### Table of lattice parameter c and minimum optical phonon frequency for crystals of space group Pmmm that contain boron

Below are the lattice parameter c and minimum optical phonon frequency of 6 crystals of space group Pmmm that contain boron. All values were calculated with PET-MAD-S 1.6, using UPET.

\begin{tabular}{lrr}
\hline
crystal & c (Å) & min. optical phonon at Γ (cm⁻¹) \\
\hline
YInB2N4 & 6.171 & -723.4 \\
CdSiB4 & 5.313 & -193.1 \\
CdGeB4 & 5.314 & -106.3 \\
GaCdB4 & 5.331 & -51.2 \\
ZrAlB4 & 5.327 & 144.4 \\
MgAl3B8 & 6.021 & 230.8 \\
\hline
\end{tabular}

The lattice parameter c ranges from 5.313 Å for CdSiB4 to 6.171 Å for YInB2N4. For these crystals, the lattice parameter c gives no clear indication of the minimum optical phonon frequency. Mean lattice parameter c: 5.319 Å for the 3 crystals that contain cadmium, 5.840 Å for the rest.

The table reports imaginary frequencies as negative values. A structure with at least one of them is not stable in the form shown.